For each of 13 crystals with the zinc-blende structure, the table gives the elastic constant C12, elastic constant C44 and lattice parameter a as calculated with PET-MAD-S 1.6 in UPET 0.3.1.

```
crystal,C12 (GPa),C44 (GPa),a (Å)
ZnSe,47.93,40.20,5.67
BeSe,50.50,70.79,5.16
InP,52.10,41.07,5.90
GaP,55.46,64.45,5.45
CuCl,57.31,15.02,5.35
ZnS,61.32,47.37,5.39
CuS,84.10,31.52,5.17
CdO,105.43,28.75,5.06
ScN,119.68,73.66,4.87
InN,120.42,83.15,5.00
HfC,126.44,72.25,5.02
TiC,141.95,57.26,4.72
TaC,178.15,87.11,4.82
```

Of the crystals listed, InP has the largest lattice parameter a (5.90 Å) and TiC the smallest lattice parameter a (4.72 Å). There is a general tendency for a higher elastic constant C12 to be accompanied by a smaller lattice parameter a. Compare ZnS with BeSe: the elastic constant C12 is 61.32 GPa for ZnS and 50.50 GPa for BeSe, so higher for ZnS, whereas the lattice parameter a of ZnS, 5.39 Å, is larger than that of BeSe, 5.16 Å. Taking the 3 crystals that contain carbon separately gives a mean lattice parameter a of 4.85 Å, while the remaining crystals average 5.30 Å.